**Crystals of space group P4mm: formation energy and minimum optical phonon frequency**

What this table holds is the formation energy and minimum optical phonon frequency of 9 crystals of space group P4mm. None of it is measured: every value comes from SevenNet-0 calculations run in SevenNet.

```
crystal,formation energy (eV/atom),min. optical phonon at Γ (cm⁻¹)
K3Nb2BiO9,-2.01,-266.03
Sr2HfTiO6,-3.28,-199.84
SrTi2PbO6,-2.76,-76.17
Ba2SrTi3O9,-3.15,-57.66
SrCaCr2Bi4,-0.21,27.18
Ni3Pd2Pt3,0.05,55.51
NbAlCoIr,-0.60,91.85
ZrHfTi2N4,-1.76,98.94
TiNbCu2,-0.07,135.09
```

If you run down the column, TiNbCu2 has the highest minimum optical phonon frequency at 135.09 cm⁻¹, and K3Nb2BiO9 has the lowest at -266.03 cm⁻¹. Looking across the table, a higher minimum optical phonon frequency tends to come with a higher formation energy.

The tendency does not hold for every pair. Ba2SrTi3O9 has the higher minimum optical phonon frequency (-57.66 cm⁻¹ against -266.03 cm⁻¹ for K3Nb2BiO9), yet its formation energy of -3.15 eV/atom is lower than that of K3Nb2BiO9, at -2.01 eV/atom. Likewise, if you compare ZrHfTi2N4 with SrCaCr2Bi4, you find that the minimum optical phonon frequency of ZrHfTi2N4 is higher, at 98.94 cm⁻¹ versus 27.18 cm⁻¹, but the formation energy of ZrHfTi2N4 (-1.76 eV/atom) is lower than that of SrCaCr2Bi4 (-0.21 eV/atom). Of the crystals here, 4 contain oxygen. Their mean minimum optical phonon frequency is -149.92 cm⁻¹, against 81.71 cm⁻¹ for the others. One thing to watch in this table is how imaginary frequencies are written. They show up as negative numbers, and any negative entry tells us the structure isn't stable in this form.